The table lists the surface energy, work function and density of states near the Fermi level of 7 films with (100) faces. We calculate all values with PBEsol in Quantum ESPRESSO.

| crystal | crystal structure | film | surface energy (J/m²) | work function (eV) | DOS within 0.2 eV of the Fermi level (states/eV per atom) |
|---|---|---|---|---|---|
| PdSe2(100) | Pa-3 | 6.2 Å | 0.333 | 5.04 | 0.26 |
| NiPdSiGe(100) | Pmn2_1 | 10.3 Å | 1.627 | 4.66 | 0.36 |
| WMoC(100) | Pca2_1 | 9.0 Å | 3.449 | 4.37 | 0.62 |
| TiWO4(100) | I-4m2 | 5.9 Å | 1.489 | 4.19 | 0.44 |
| Hf3Ge2(100) | P4/mbm | 3.6 Å | 2.398 | 3.99 | 1.40 |
| ZrTiSi2(100) | P2_1/m | 10.3 Å | 2.025 | 3.64 | 0.58 |
| La2Sb(100) | I4/mmm | 6.9 Å | 0.925 | 2.85 | 1.51 |

Most crystals follow one pattern here: the higher the density of states near the Fermi level, the smaller the work function. The trend breaks for WMoC(100) and TiWO4(100). Although the density of states near the Fermi level of WMoC(100) is higher (0.62 states/eV per atom, compared with 0.44 states/eV per atom for TiWO4(100)), the work function of WMoC(100) is larger (4.37 eV, compared with 4.19 eV). Of all the crystals here, PdSe2(100) shows the largest work function, at 5.04 eV, while La2Sb(100) shows the smallest work function, at 2.85 eV.